For 6 point defects in crystals that contain magnesium, the table gives the defect formation energy, gap between filled and empty levels, maximum shift of a host atom and outward shift of the neighbours. These are calculated values, obtained with PBE in VASP 6.6.1.

| crystal | crystal structure | defect | defect formation energy (eV) | gap between filled and empty levels (eV) | max. shift of a host atom (Å) | mean outward shift of neighbours (Å) |
|---|---|---|---|---|---|---|
| Mg2Cd2TeSe3 | Pmm2 | Cd-on-Te antisite, cell of 32 atoms | 2.81 | 0.636 | 0.85 | -0.02 |
| Mg3Zn4CdO8 | Pm | Mg vacancy (site 3 of 3), cell of 31 atoms | 8.00 | 0.000 | 0.37 | 0.20 |
| MgZnGe2O6 | Pmc2_1 | Zn vacancy, cell of 39 atoms | 5.40 | 0.021 | 0.20 | 0.13 |
| MgCdS2 | P3m1 | Mg-on-Cd antisite, cell of 36 atoms | -1.61 | 2.039 | 0.10 | -0.09 |
| MgSe | rock salt | Mg vacancy, cell of 53 atoms | 1.60 | 0.000 | 0.07 | 0.07 |
| RbMgF3 | cubic perovskite | Rb vacancy, cell of 34 atoms | 6.27 | 0.000 | 0.05 | 0.04 |

For the 3 entries that contain cadmium, the gap between filled and empty levels averages 0.892 eV. For all other entries the average is 0.007 eV. Looking down the table, you will see that a smaller outward shift of the neighbours mostly comes with a larger gap between filled and empty levels, although not in every case. A case that breaks the pattern is the Zn vacancy in MgZnGe2O6. Its gap between filled and empty levels of 0.021 eV is larger than the 0.000 eV of the Rb vacancy in RbMgF3, and yet its outward shift of the neighbours, at 0.13 Å, is larger than the 0.04 Å of the Rb vacancy in RbMgF3. All defects here carry no charge. Their energies refer to atoms exchanged with the pure elements.